**Table of density, mean nearest-neighbour distance and formation energy for crystals that contain ruthenium**

The table below lists the density, mean nearest-neighbour distance and formation energy of 13 crystals that contain ruthenium, calculated with LDA in VASP. As LDA typically underestimates volumes slightly, the calculated densities are expected to be slightly too high.

| crystal | density (g/cm³) | mean nearest-neighbour distance (Å) | formation energy (eV/atom) |
|---|---|---|---|
| NbAlRu2 (Heusler) | 9.466 | 2.6374 | −0.6373 |
| Al6CuRuMo (I4mm) | 4.733 | 2.4945 | −0.0521 |
| RuSe2 (Pa-3) | 8.419 | 2.4484 | −0.5092 |
| AgRu3S3 (P6_3/m) | 7.875 | 2.4205 | −0.1607 |
| Al3Cu3Ru2 (P-6m2) | 7.115 | 2.4129 | −0.1119 |
| NiRu2Si6 (P-3m1) | 5.647 | 2.3704 | −0.3852 |
| CoRuAs (P4/nmm) | 10.385 | 2.3229 | −0.1376 |
| Co2NiRuSi8 (I4/mmm) | 5.353 | 2.3067 | −0.5204 |
| Ba2LaRu3O9 (P-3m1) | 7.840 | 2.1161 | −2.2637 |
| Sr2HfRuO6 (P4/mbm) | 7.479 | 2.0945 | −3.0142 |
| Sr2HfRuO6 (I4/m) | 7.402 | 2.0906 | −3.0164 |
| Ru6CN2 (P312) | 10.845 | 2.0280 | 0.2198 |
| Ru3OsB8 (Amm2) | 9.136 | 1.9175 | −0.2890 |

- Of all entries, Ru6CN2 has the highest density, at 10.845 g/cm³, while Al6CuRuMo has the lowest density, at 4.733 g/cm³.
- In this set of crystals, mean nearest-neighbour distance and density do not appear to be related in any clear way.
- A pair with nearly identical mean nearest-neighbour distance is CoRuAs and Co2NiRuSi8, at 2.3229 Å and 2.3067 Å. Their values of density, 10.385 g/cm³ and 5.353 g/cm³, are quite different.